Using CP2K at the PBE level, we obtained the band gap and effective electron mass of 6 crystals of four elements, as listed below. The crystal structures used here had previously been relaxed with rev-vdW-DF2. Mean atomic masses were taken from the formulas and are not results of the calculations.

```
crystal    structure  mean atomic mass (u)  band gap (eV)  electron mass (mₑ)
TaSn2BiO6       Pmm2                  72.3          1.513               0.634
NbSn2SbO6       Pmm2                  54.8          0.922               0.608
TaPb2BiO6       Pmm2                  90.0          1.311               0.556
TaInPb2O6       Pmm2                  80.6          2.541               0.378
LaAgNCl          R3m                  74.1          1.584               0.359
AgSbNCl          R3m                  69.8          0.359               0.325
```

TaSn2BiO6 shows the largest effective electron mass in the set, 0.634 mₑ, and AgSbNCl the smallest, 0.325 mₑ. The effective electron mass and the band gap do not appear to be related in any systematic way here.